The densities of states near the Fermi level shown here for 9 crystals that contain carbon were obtained by calculation, with PW91 as the method and PySCF as the program. Before these calculations, the structures had been relaxed with a different method, PBEsol. Unlike the other columns, the mean atomic mass needs no calculation beyond the chemical formula.

| crystal | structure | mean atomic mass (u) | DOS within 0.2 eV of the Fermi level (states/eV per atom) |
|---|---|---|---|
| BaBC7 | Amm2 | 25.80 | 0.213 |
| TiWCN | P4/mmm | 64.43 | 0.455 |
| AuC6 | P6/mmm | 38.43 | 0.185 |
| SnC | Pnnm | 65.36 | 0.071 |
| Si3Ge2C | P3m1 | 40.25 | 0.124 |
| Si5C | P3m1 | 25.41 | 0.105 |
| TiNbCN | P4/mmm | 41.70 | 0.365 |
| AgC6 | P6/mmm | 25.71 | 0.129 |
| TiC | rock salt | 29.94 | 0.146 |

- Between the density of states near the Fermi level and the mean atomic mass there is no clear relation in this table.
- Grouping by whether they contain titanium, we find a mean density of states near the Fermi level of 0.322 states/eV per atom for the 3 that do and 0.138 states/eV per atom for those that do not.
- No crystal in the table exceeds TiWCN in density of states near the Fermi level, which reaches 0.455 states/eV per atom there, and none falls below SnC, at 0.071 states/eV per atom.